Table of outward shift of the neighbours and density of states near the Fermi level for point defects in crystals that contain silicon

Below are the outward shift of the neighbours and density of states near the Fermi level of 7 point defects in crystals that contain silicon. None of these numbers are measured. They come from PBEsol calculations done in VASP.

| crystal | crystal structure | defect | mean outward shift of neighbours (Å) | DOS within 0.4 eV of the Fermi level (states/eV per atom) |
|---|---|---|---|---|
| TiIrSi2 | Pmc2_1 | Si vacancy (next to 4 Ir, 2 Si and 3 Ti), cell of 31 atoms | −0.07 | 0.6 |
| SrAl2Si2 | P-3m1 | Si vacancy, cell of 29 atoms | −0.06 | 0.2 |
| MoSi2 | I4/mmm | Mo vacancy, cell of 26 atoms | −0.03 | 0.1 |
| HfTa2Si6 | C222 | Ta-on-Hf antisite, cell of 36 atoms | −0.02 | 0.3 |
| HfTiSi4 | F222 | Ti-on-Si antisite (10-fold site), cell of 36 atoms | 0.02 | 0.4 |
| HfPtSi2 | Pmn2_1 | Si-on-Pt antisite, cell of 32 atoms | 0.06 | 0.4 |
| NbSi3C4 | P3m1 | C vacancy (site 2 of 4), cell of 31 atoms | 0.19 | 0.3 |

For these crystals, knowing the density of states near the Fermi level does not help much in guessing the outward shift of the neighbours. The density of states near the Fermi level is highest for the Si vacancy in TiIrSi2, with 0.6 states/eV per atom, and lowest for the Mo vacancy in MoSi2, with 0.1 states/eV per atom.